The table lists the Fermi velocity, lattice parameter a and bulk modulus of 6 crystals of the NiAs type, calculated with PBEsol in the unnamed code.

```
crystal  mean Fermi velocity (×10⁵ m/s)  a (Å)  bulk modulus (GPa)
PtSb                               7.65   4.17              141.67
AuSn                              11.41   4.34               90.10
AlAs                               6.38   3.73               90.07
PtBi                               8.94   4.36              122.78
PtSn                               9.82   4.12              147.28
PtAs                               6.84   3.87              161.25
```

On the whole, the Fermi velocity is higher where the lattice parameter a is larger. PtSb goes against this: its lattice parameter a is larger than that of PtSn (4.17 Å against 4.12 Å), yet its Fermi velocity is lower (7.65 ×10⁵ m/s against 9.82 ×10⁵ m/s). Down the group, the lattice parameter a rises step by step: PtAs 3.87 Å, PtSb 4.17 Å, PtBi 4.36 Å. PtBi tops the table in lattice parameter a with 4.36 Å, while AlAs is at the bottom with 3.73 Å. With 4.34 Å and 4.36 Å, AuSn and PtBi are close in lattice parameter a, while their Fermi velocity is clearly apart (11.41 ×10⁵ m/s and 8.94 ×10⁵ m/s).